The table below lists the effective hole mass and band gap of 7 crystals of space group P-4m2, as calculated with PW91 in FLEUR MaX-R8.1. Structural relaxation was carried out in advance with PBE, not with the method used for the values reported here. It should be kept in mind that the mean atomic mass follows from the composition and was not calculated. Band gaps from PW91 are, as a rule, smaller than those measured.

| crystal | hole mass (mₑ) | mean atomic mass (u) | band gap (eV) |
|---|---|---|---|
| Al2SbAs | 0.17 | 62.7 | 0.68 |
| Cd2TeS | 0.15 | 96.1 | 0.42 |
| ScInN2 | 1.15 | 46.9 | 1.20 |
| ScNbO4 | 1.42 | 33.6 | 1.91 |
| LuNbO4 | 1.54 | 55.3 | 1.43 |
| GaBP2 | 0.25 | 35.6 | 0.38 |
| InBN2 | 0.27 | 38.4 | 0.69 |

The effective hole mass ranges from 0.15 mₑ for Cd2TeS to 1.54 mₑ for LuNbO4. As a rule, though not without exceptions, the crystals with the larger effective hole mass are also those with the larger band gap. The tendency is not followed by LuNbO4 and ScNbO4. Here LuNbO4 has the larger effective hole mass, 1.54 mₑ compared with 1.42 mₑ, while its band gap of 1.43 eV is smaller than the value of 1.91 eV for ScNbO4.